What follows are calculated band gap and electron affinity for 9 films that contain sulfur. I did the calculations in Quantum ESPRESSO at the HSE06 level. All structures had been relaxed with r2SCAN first, and I used them as they were.

```
crystal         crystal structure    film  band gap (eV)  electron affinity (eV)
MgNb2S4(001)                 Pnnm   8.4 Å            0.6                     4.0
HgS(10-10)               wurtzite  14.4 Å            0.9                     5.1
ZrS2(100)                  Pca2_1  12.8 Å            2.0                     2.7
Zr2HfS6(10-10)              P-3m1   8.1 Å            2.0                     5.1
Ba2S3(110)                 I4_1md   6.2 Å            2.7                     1.9
LaCuSO(100)                P4/nmm   7.9 Å            2.8                     1.8
SrS(001)                rock salt  14.9 Å            3.5                     1.6
NaHS(010)                  P2_1/m   9.0 Å            4.2                     1.9
CaSO4(001)                   Cmcm   3.5 Å            6.4                     1.6
```

- I get the largest band gap for CaSO4(001) (6.4 eV) and the smallest band gap for MgNb2S4(001) (0.6 eV).
- I see a general trend: a larger band gap usually comes with a smaller electron affinity.
- Zr2HfS6(10-10) and MgNb2S4(001) don't fit the trend. Although Zr2HfS6(10-10) has the larger band gap (2.0 eV versus 0.6 eV), its electron affinity is larger: 5.1 eV against 4.0 eV.